Formation energy, volume per atom and minimum direct gap of crystals that contain magnesium

Below are 17 crystals that contain magnesium. Their formation energy, volume per atom and minimum direct gap were calculated using TPSS as implemented in VASP 6.6.1. The mean atomic mass follows from the formula alone and needs no calculation.

```
crystal             formation energy (eV/atom)  volume per atom (Å³)  minimum direct gap (eV)  mean atomic mass (u)
K2Mg2SbP (P4mm)                         −0.644                 29.04                     1.31                  46.6
MgZn3O4 (I-42m)                         −1.746                 12.08                     1.35                  35.6
MgSe (P6_3mc)                           −1.341                 26.77                     2.83                  51.6
MgGeN2 (P3m1)                           −0.437                 12.04                     0.22                  31.2
MgPb2TeO6 (Fm-3m)                       −1.546                 12.73                     2.69                  66.2
Mg2AlAgSe4 (I-42m)                      −0.973                 25.90                     2.01                  62.4
MgSiAs2 (Pna2_1)                        −0.339                 23.92                     1.71                  50.6
MgHfO3 (R3c)                            −3.268                 11.45                     5.31                  50.2
Rb2Mg2SbP (P4mm)                        −0.624                 31.11                     1.27                  62.0
Sr2MgTeO6 (Fm-3m)                       −2.385                 12.64                     2.55                  42.3
Mg3SeS2 (I4/mmm)                        −1.491                 18.76                     3.04                  36.0
MgSiSb2 (Pna2_1)                        −0.038                 30.80                     1.09                  74.0
MgAlSe2I (P2/m)                         −0.775                 28.06                     1.55                  67.2
Mg2SeS (P3m1)                           −1.418                 24.81                     3.05                  39.9
MgS (P6_3mc)                            −1.503                 22.99                     3.62                  28.2
MgSiAs2 (I-42d)                         −0.341                 23.80                     1.23                  50.6
Mg3Te2Se (Imm2)                         −1.055                 31.62                     2.38                  67.8
```

In most cases a crystal with a larger minimum direct gap has a lower formation energy. One exception is MgSe, whose minimum direct gap of 2.83 eV is larger than the 1.35 eV of MgZn3O4, whilst its formation energy, −1.341 eV/atom, is higher than −1.746 eV/atom. At the top end, MgHfO3 reaches a minimum direct gap of 5.31 eV, and at the bottom end MgGeN2 has 0.22 eV.